**Computed elastic constant C13, elastic constant C11 and bulk modulus for crystals of space group I4mm**

We calculated the elastic constant C13, elastic constant C11 and bulk modulus of 11 crystals of space group I4mm with SevenNet-0, using SevenNet, and collect the results here.

```
crystal	C13 (GPa)	C11 (GPa)	bulk modulus (GPa)
ZrNbCrN3	122.4	390.67	270.66
CuPt2Mo2	187.6	309.11	217.03
VSiGe	123.0	225.25	169.95
LaNi2SiGe	90.6	175.50	112.82
BaAl2AuGe	43.5	82.67	53.82
KCo2SbAs	31.1	71.20	40.06
LaIn2SiGe	42.9	70.63	55.40
EuAlGa3	46.6	58.98	50.90
La3ScIn4	43.1	58.96	47.53
LiLa3In4	36.5	55.98	41.94
Ba4BiSb	16.7	23.51	19.92
```

- As a rule, the elastic constant C13 is higher where the bulk modulus is higher, with some exceptions.
- Compare LaIn2SiGe and EuAlGa3. The bulk modulus is higher for LaIn2SiGe (55.40 GPa against 50.90 GPa), but the elastic constant C13 of LaIn2SiGe is lower (42.9 GPa against 46.6 GPa), contrary to the trend.
- The bulk modulus spans from 19.92 GPa for Ba4BiSb to 270.66 GPa for ZrNbCrN3.